Calculated longitudinal speed of sound and shear modulus of crystals that contain rubidium

The table lists longitudinal speed of sound and shear modulus for 13 crystals that contain rubidium. All values were calculated with PET-OMat-S in UPET.

| crystal | longitudinal speed of sound (km/s) | shear modulus (GPa) |
|---|---|---|
| Rb2Li2SeS (Pmm2) | 3.6 | 15 |
| RbCd6Au4 (P-6m2) | 2.6 | 13 |
| CsRbInAgCl6 (F-43m) | 3.2 | 9 |
| RbSnBr3 (cubic perovskite) | 2.9 | 8 |
| RbHgBr3 (cubic perovskite) | 2.6 | 8 |
| Rb2Bi3 (Fmmm) | 2.1 | 6 |
| Rb4MoSe2S2 (Cmm2) | 2.4 | 6 |
| CsRbSnCl6 (F-43m) | 2.2 | 5 |
| Rb2Pt3Se2S2 (Fmm2) | 2.0 | 4 |
| RbKSr6 (P-6m2) | 2.5 | 4 |
| CsRbSnI6 (F-43m) | 1.9 | 4 |
| CsRbSnBr6 (F-43m) | 1.8 | 4 |
| Rb3SbSe4 (I-42m) | 2.2 | 2 |

Crystals with a higher shear modulus mostly have a higher longitudinal speed of sound as well. Rb2Bi3 does not follow this. Its shear modulus is higher than that of RbKSr6, 6 GPa against 4 GPa. Yet its longitudinal speed of sound is lower: 2.1 km/s against 2.5 km/s. The longitudinal speed of sound is highest for Rb2Li2SeS (3.6 km/s) and lowest for CsRbSnBr6 (1.8 km/s). Going down the group, the longitudinal speed of sound changes direction: CsRbSnCl6 2.2 km/s, CsRbSnBr6 1.8 km/s, CsRbSnI6 1.9 km/s.

Some of these crystals exist only on paper. Calculations of this kind cannot tell which ones can be made.